Lattice parameter c and volume per atom across crystals of the WC type

Below you'll find 12 crystals of the WC type with their lattice parameter c and volume per atom. These are calculated values. The method was EAM, run in LAMMPS.

```
crystal  c (Å)  volume per atom (Å³)
CoCu     4.177                11.488
NiCu     4.221                11.525
CoPd     4.295                13.188
TaCo     4.258                13.924
CoAg     4.433                14.279
TiNi     4.284                14.497
NiAg     4.433                14.539
AuPd     4.629                15.899
AgAu     4.792                16.845
TiAg     4.841                17.670
MgTi     5.188                19.540
ZrAl     5.002                21.100
```

ZrAl has the largest volume per atom in the table, at 21.100 Å³. CoCu has the smallest, at 11.488 Å³. Crystals with a larger lattice parameter c mostly have a larger volume per atom as well. It is a tendency, not a strict rule. CoPd and TaCo go against this. CoPd has the larger lattice parameter c, 4.295 Å against 4.258 Å. Yet its volume per atom is smaller, 13.188 Å³ against 13.924 Å³. Split the table by whether the crystals contain cobalt. The 4 that do average 13.220 Å³ in volume per atom, the others 16.452 Å³.